The table lists the formation energy and lattice parameter c of 6 crystals with the wurtzite structure, which we calculate with TM in VASP 6.6.1.

```
crystal  formation energy (eV/atom)  c (Å)
BP                          -0.3893   5.26
ZnS                         -0.7750   6.23
MgS                         -1.4826   6.42
HgS                         -0.1163   6.82
InAs                        -0.1711   7.05
AlSb                        -0.0360   7.14
```

Of all crystals listed, AlSb shows the largest lattice parameter c, at 7.14 Å, while BP shows the smallest, at 5.26 Å. The lattice parameter c mostly increases along with the formation energy: a higher formation energy usually comes with a larger lattice parameter c. The tendency does not hold for BP and MgS. With a formation energy of -0.3893 eV/atom, BP exceeds MgS (-1.4826 eV/atom) in this respect, but its lattice parameter c of 5.26 Å is smaller than that of MgS, which is 6.42 Å.